# Substitution energy, change in volume per atom and density of states near the Fermi level across a set of point defects in crystals that contain hafnium

For 10 point defects in crystals that contain hafnium, the substitution energy, change in volume per atom and density of states near the Fermi level were calculated with r2SCAN using the unnamed code, and the results are collected in the following table.

```
crystal     crystal structure                      defect  substitution energy (eV)  change in volume (%)  DOS within 0.4 eV of the Fermi level (states/eV per atom)
HfTi7Si8                   Pm  Zr-doped, cell of 32 atoms                     -0.10                 1.338                                                       0.36
ZrHf3Nb4N8              P-6m2   B-doped, cell of 32 atoms                      2.07                 0.981                                                       0.36
ZrHfH4                   Imma  Ta-doped, cell of 24 atoms                      1.81                -2.286                                                       0.25
Hf5TiN6                 P-3m1  Ta-doped, cell of 48 atoms                      1.71                -0.404                                                       0.31
Hf4TiN5                I4/mmm  Zr-doped, cell of 50 atoms                     -0.05                 0.177                                                       0.33
Hf3O                     R-3c   F-doped, cell of 32 atoms                      2.22                 0.614                                                       0.42
Hf8C5                    R-3m  Ti-doped, cell of 26 atoms                      0.10                -0.898                                                       0.38
HfW2              cubic Laves  Re-doped, cell of 24 atoms                     -0.64                -0.465                                                       0.40
HfTa2C3                  Immm  Zr-doped, cell of 30 atoms                     -0.71                 1.053                                                       0.26
HfMoC2                  P-3m1  Zr-doped, cell of 36 atoms                      0.24                 0.214                                                       0.34
```

Comparing the change in volume per atom with the substitution energy across the table reveals no clear trend. The two ends of the range in change in volume per atom are marked by Zr-doped HfTi7Si8, with 1.338 %, and by Ta-doped ZrHfH4, with -2.286 %. The energies listed are for neutral defects, where atoms are exchanged with the pure elements.